Here are 12 crystals that contain nitrogen. For each one the table gives the volume per atom, Fermi velocity and formation energy. These are calculated values, from optB88-vdW runs in SIESTA.

```
crystal          volume per atom (Å³)  mean Fermi velocity (×10⁵ m/s)  formation energy (eV/atom)
ZrHfN2 (P4/mmm)                11.996                            9.87                       -2.18
MoN (I4/mmm)                   11.829                            4.70                       -0.54
ZrMoN2 (R-3m)                  11.231                            4.43                       -1.37
NbMoN2 (R-3m)                  10.640                            4.94                       -0.91
TaMoN2 (Imm2)                  10.634                            4.80                       -1.16
TiTaN2 (Imm2)                  10.429                            2.43                       -1.70
MoN (WC type)                  10.295                            5.99                       -0.72
RuMoN2 (R-3m)                  10.118                            4.03                       -0.07
TaCrN2 (Imm2)                   9.690                            2.61                       -1.19
TiN (rock salt)                 9.627                            6.94                       -2.19
VMoN2 (R-3m)                    9.556                            3.36                       -0.96
BN (WC type)                    6.086                            8.52                        0.96
```

These crystals show no clear relation between formation energy and volume per atom. Of all the crystals here, BN has the highest formation energy: 0.96 eV/atom. At the other end sits TiN, with -2.19 eV/atom.